Calculated values of the formation energy and Drude plasma energy for 8 crystals of space group P3m1 are summarized below. The calculations used r2SCAN as implemented in the unnamed plane-wave code.

| crystal | formation energy (eV/atom) | Drude plasma energy (eV) |
|---|---|---|
| AlCuPt | -0.370 | 7.1 |
| ZrHfTiN3 | -1.899 | 6.9 |
| Ta3MoN2 | -0.705 | 5.0 |
| AlCuIr2 | -0.148 | 4.9 |
| TiNbGe | -0.072 | 3.8 |
| TiCu | 0.113 | 2.6 |
| V2WCN2 | -0.874 | 1.8 |
| TiWC | -0.559 | 1.6 |

Among these crystals, TiCu has the highest formation energy, 0.113 eV/atom, and ZrHfTiN3 the lowest, -1.899 eV/atom. Within this table, the formation energy and the Drude plasma energy show no clear relation.